### Computed lattice parameter a and shear modulus of crystals of space group Pmmm that contain boron

Computed values of the lattice parameter a and shear modulus are given for 7 crystals of space group Pmmm that contain boron. We used PET-OMat-S within UPET.

| crystal | a (Å) | shear modulus (GPa) |
|---|---|---|
| Cr3GaB4 | 2.9495 | 110.1 |
| ZrAlB4 | 3.1190 | 126.6 |
| HfAlB4 | 3.0951 | 137.5 |
| TaMnB4 | 3.0485 | 148.6 |
| TiAlB4 | 3.0242 | 183.1 |
| Zr2MnMoB8 | 3.0993 | 189.9 |
| Ti2TaNbB8 | 3.0724 | 226.6 |

The table gives no clear link between the shear modulus and the lattice parameter a. The lattice parameter a varies without a steady direction in TiAlB4 3.0242 Å, ZrAlB4 3.1190 Å, HfAlB4 3.0951 Å, where one element goes down its group.